In a series of VASP 6.6.1 calculations with LAK, the Fermi velocity and formation energy were determined for 9 crystals that contain antimony, and the table summarizes the outcome. The mean atomic mass listed for each crystal follows from its formula alone and does not come from the calculations.

```
crystal,mean Fermi velocity (×10⁵ m/s),formation energy (eV/atom),mean atomic mass (u)
SbO2 (fluorite),3.8,-1.080,51.3
Ca2AlSb (Amm2),3.3,-0.585,57.2
Ca2GaSb (Amm2),3.6,-0.699,67.9
AlSbAs2 (P-4m2),4.9,0.015,74.6
PdSb (rock salt),10.6,-0.138,114.1
PdSb (zinc blende),7.7,-0.088,114.1
PdSb (NiAs type),8.0,-0.337,114.1
PtSb (NiAs type),7.9,-0.402,158.4
PtSb (rock salt),12.0,-0.297,158.4
```

Of all the crystals listed, PtSb (rock salt) shows the highest Fermi velocity (12.0 ×10⁵ m/s) and Ca2AlSb the lowest (3.3 ×10⁵ m/s). The mean atomic mass and the Fermi velocity broadly rise together: crystals whose mean atomic mass is higher usually also have a higher Fermi velocity.

An exception to the trend appears when PtSb (NiAs type) is compared with PdSb (rock salt). The mean atomic mass of PtSb (NiAs type), 158.4 u, is higher than that of PdSb (rock salt), 114.1 u, and still its Fermi velocity is lower, 7.9 ×10⁵ m/s against 10.6 ×10⁵ m/s. Splitting the table into the 3 crystals that contain palladium and the rest, we obtain mean Fermi velocity values of 8.8 ×10⁵ m/s and 5.9 ×10⁵ m/s, respectively.